Computed formation energy and minimum optical phonon frequency for crystals of space group Pm that contain nitrogen

The table lists the formation energy and minimum optical phonon frequency of 11 crystals of space group Pm that contain nitrogen, calculated with MACE-MPA-0 in MACE.

```
crystal,formation energy (eV/atom),min. optical phonon at Γ (cm⁻¹)
Sc2In3B3N8,-0.4431,-524.3
GeSn5N8,0.2038,-49.7
Al2In4Sb2PN3,-0.1967,15.5
NbRu2CN2,0.0138,39.6
Si2PbN4,-0.2742,41.9
YGaIn2N4,-0.4325,73.4
Ti2V2CN,-0.8779,82.1
Ti2Mo2CN,-0.6961,96.9
Y3Sc4InN8,-1.5539,98.9
YSc4InN6,-1.5256,108.2
TiAl3N4,-1.3951,175.4
```

Y3Sc4InN8 sits at the bottom of the formation energy range with -1.5539 eV/atom, and GeSn5N8 at the top with 0.2038 eV/atom. A higher formation energy mostly goes with a lower minimum optical phonon frequency, though not in every case. The trend does not hold for NbRu2CN2 and Sc2In3B3N8, among others: NbRu2CN2 has the higher formation energy of the two (0.0138 eV/atom against -0.4431 eV/atom) but a higher minimum optical phonon frequency (39.6 cm⁻¹ against -524.3 cm⁻¹). Averaged over the 3 crystals that contain scandium, the formation energy is -1.1742 eV/atom, against -0.4569 eV/atom for the rest.

A negative frequency in the table marks an imaginary phonon mode. Where one appears, the structure is not stable in this form.